The table lists Poisson's ratio, Young's modulus and elastic constant C11 for 9 elemental crystals, calculated with PBE in SIESTA 5.4.2.

| crystal | structure | Poisson's ratio | Young's modulus (GPa) | C11 (GPa) |
|---|---|---|---|---|
| Sc | bcc | 0.40 | 32.1 | 54.5 |
| Zr | fcc | 0.35 | 82.6 | 111.7 |
| Li | fcc | 0.32 | 14.7 | 15.3 |
| Re | fcc | 0.29 | 478.5 | 565.2 |
| Te | P3_121 | 0.27 | 64.5 | 66.4 |
| Mg | P6_3/mmc | 0.27 | 50.8 | 62.4 |
| Sn | diamond | 0.26 | 52.0 | 56.4 |
| Si | diamond | 0.21 | 149.4 | 149.8 |
| Ba | bcc | 0.19 | 35.9 | 35.3 |

Crystals with a higher Young's modulus tend to have a higher elastic constant C11 as well. Sn and Mg do not follow this tendency. Sn has the higher Young's modulus (52.0 GPa against 50.8 GPa), but its elastic constant C11 is lower (56.4 GPa against 62.4 GPa).